**Point defects in crystals that contain cadmium compared by gap between filled and empty levels and maximum shift of a host atom**

For 13 point defects in crystals that contain cadmium, we calculated the gap between filled and empty levels and maximum shift of a host atom with r2SCAN in VASP, and the results are listed in the table.

| crystal | crystal structure | defect | gap between filled and empty levels (eV) | max. shift of a host atom (Å) |
|---|---|---|---|---|
| Mg2ZnCdTe4 | Cm | Cd-on-Zn antisite, cell of 32 atoms | 1.881 | 0.155 |
| Zn2Cd2SeS3 | P3m1 | Cd-on-Zn antisite (next to 4 S), cell of 32 atoms | 1.701 | 0.162 |
| ZnCd3SeS3 | R3m | Cd-on-Zn antisite, cell of 32 atoms | 1.520 | 0.179 |
| Cd6SeS5 | Cm | S interstitial, cell of 25 atoms | 1.181 | 1.206 |
| Cd4TeSeS2 | Amm2 | S-on-Te antisite, cell of 32 atoms | 0.821 | 0.215 |
| Cd2TeSe | P-4m2 | Te interstitial, cell of 33 atoms | 0.813 | 1.425 |
| Cd6TeSe3S2 | Pm | S-on-Se antisite (site 3 of 3), cell of 24 atoms | 0.778 | 0.097 |
| CdSe | zinc blende | Cd interstitial, cell of 33 atoms | 0.658 | 0.222 |
| CdPb3Se3S | R3m | Pb-on-Cd antisite, cell of 32 atoms | 0.552 | 0.128 |
| CdHg3Te4 | R3m | H interstitial, cell of 33 atoms | 0.000 | 0.789 |
| CdTe | zinc blende | Cd vacancy, cell of 31 atoms | 0.000 | 0.238 |
| Lu2CdS4 | spinel | Cd vacancy, cell of 27 atoms | 0.000 | 0.040 |
| Ba2CdWO6 | Fm-3m | Ba vacancy, cell of 29 atoms | 0.000 | 0.134 |

Sorting the table by gap between filled and empty levels does not put the maximum shift of a host atom in any recognisable order. Of all the crystals listed, the Te interstitial in Cd2TeSe has the largest maximum shift of a host atom (1.425 Å) and the Cd vacancy in Lu2CdS4 the smallest (0.040 Å). With 0.821 eV and 0.813 eV, the S-on-Te antisite in Cd4TeSeS2 and the Te interstitial in Cd2TeSe are almost equal in gap between filled and empty levels, yet the maximum shift of a host atom is 0.215 Å for the S-on-Te antisite in Cd4TeSeS2 and 1.425 Å for the Te interstitial in Cd2TeSe.